Defect formation energy and maximum shift of a host atom for a set of point defects in crystals that contain platinum

Calculated defect formation energy and maximum shift of a host atom are tabulated for 17 point defects in crystals that contain platinum. Calculations were done with PET-OMat-S in UPET 0.3.1.

```
crystal     crystal structure                                             defect  defect formation energy (eV)  max. shift of a host atom (Å)
PtIr                     R-3m                Pt-on-Ir antisite, cell of 32 atoms                        -0.280                          0.031
TiPtSi           half-Heusler                  Li interstitial, cell of 25 atoms                        -0.266                          0.064
PtRh                   P4/mmm                Pt-on-Rh antisite, cell of 32 atoms                         0.072                          0.022
Pd3Pt              Cu3Au type                Pt-on-Pd antisite, cell of 32 atoms                         0.086                          0.010
NiPt3              Cu3Au type                Ni-on-Pt antisite, cell of 32 atoms                         0.305                          0.050
CdPt3              Cu3Au type                   C interstitial, cell of 33 atoms                         0.576                          0.065
PtP2                     Pa-3                  Li interstitial, cell of 25 atoms                         1.003                          0.263
Pt4Bi7Sb                   R3  Pt-on-Bi antisite (site 3 of 3), cell of 24 atoms                         1.152                          0.275
NaPt2Se3               P6_3mc  Na-on-Pt antisite (6-fold site), cell of 24 atoms                         1.368                          0.352
LaPtBi           half-Heusler                Pt-on-Bi antisite, cell of 24 atoms                         1.397                          0.129
PdPtSi           half-Heusler                  Si interstitial, cell of 25 atoms                         1.538                          0.074
YPt2Si2                P4/nmm  Pt-on-Si antisite (5-fold site), cell of 30 atoms                         1.568                          0.302
NiPtSi2                Pmc2_1                       Ni vacancy, cell of 31 atoms                         1.778                          0.187
In2Pt10AsP               Pmmm                 P-on-In antisite, cell of 28 atoms                         1.830                          0.119
PtBi2                    Pa-3                  Bi interstitial, cell of 25 atoms                         1.935                          1.846
Pt2Si                  I4/mmm                  Si interstitial, cell of 25 atoms                         2.106                          0.084
PtSb2                    Pa-3                  Sb interstitial, cell of 49 atoms                         3.383                          1.997
```

The largest maximum shift of a host atom is found for the Sb interstitial in PtSb2 (1.997 Å), the smallest for the Pt-on-Pd antisite in Pd3Pt (0.010 Å). A tendency is seen: as the defect formation energy rises, the maximum shift of a host atom mostly rises with it. The trend is not followed by the Si interstitial in Pt2Si and the Na-on-Pt antisite in NaPt2Se3. The defect formation energy of the Si interstitial in Pt2Si is higher (2.106 eV, against 1.368 eV for the Na-on-Pt antisite in NaPt2Se3), while the maximum shift of a host atom of the Si interstitial in Pt2Si, at 0.084 Å, is smaller than the 0.352 Å of the Na-on-Pt antisite in NaPt2Se3.